**Crystals of space group P-3m1 that contain tellurium: lattice parameter a and formation energy**

Calculations with LDA in CP2K gave the lattice parameter a and formation energy of 10 crystals of space group P-3m1 that contain tellurium, which are collected in this table.

```
crystal       a (Å)  formation energy (eV/atom)
VTeSe        3.4047                      -0.508
CrTe2        3.7437                      -0.124
V2Ge2Te5     3.9606                      -0.078
MnZnTe2      4.0159                      -0.039
Sc4GeTe7     4.0562                      -1.049
Ga2GeBi2Te7  4.1748                      -0.155
GeSnTe4      4.2328                      -0.047
GeSb4Te4     4.2599                      -0.076
In2GeBi2Te7  4.2738                      -0.206
GeBi4Te7     4.3340                      -0.181
```

Of the crystals in the table, GeBi4Te7 had the largest lattice parameter a, at 4.3340 Å, and VTeSe the smallest, at 3.4047 Å. The formation energy and the lattice parameter a appeared unrelated across the table. Splitting the table into the 7 crystals that contain germanium and the rest gave mean lattice parameters a of 4.1846 Å and 3.7214 Å.